This section treats 10 crystals of space group Imm2. The table gives their formation energy, minimum optical phonon frequency and maximum zone-centre phonon frequency without LO shift, each computed with PET-OMat-S in UPET.

| crystal | formation energy (eV/atom) | min. optical phonon at Γ (cm⁻¹) | max. phonon at Γ, no LO shift (cm⁻¹) |
|---|---|---|---|
| HfTiMoN3 | −1.2891 | −113 | 618.8 |
| YScAlN3 | −1.4744 | −228 | 594.7 |
| TiNbVN3 | −1.2322 | −66 | 579.3 |
| ZrHfNb3N5 | −1.2960 | −155 | 565.3 |
| Al2GaP3 | −0.5588 | 114 | 431.4 |
| BeHg2Te3 | −0.1993 | 24 | 425.1 |
| Al5As3P2 | −0.5357 | 79 | 424.2 |
| Ge3TeSeS | −0.1475 | −100 | 230.7 |
| GeSb2Te2Se2 | −0.0877 | −77 | 196.5 |
| Hg5Te3Se2 | −0.1700 | 22 | 154.9 |

A higher formation energy tends to go with a lower maximum zone-centre phonon frequency without LO shift in this table. One exception concerns HfTiMoN3 and YScAlN3: HfTiMoN3 has the higher formation energy, −1.2891 eV/atom compared with −1.4744 eV/atom, but its maximum zone-centre phonon frequency without LO shift, 618.8 cm⁻¹, is higher than the 594.7 cm⁻¹ of YScAlN3. Among these crystals, GeSb2Te2Se2 has the highest formation energy, −0.0877 eV/atom, and YScAlN3 the lowest, −1.4744 eV/atom. Averaged over the 4 crystals that contain nitrogen, the formation energy is −1.3229 eV/atom. For the rest of the table it is −0.2832 eV/atom.

In the table, a negative frequency denotes an imaginary one, and an imaginary frequency indicates that the structure is not stable in this form.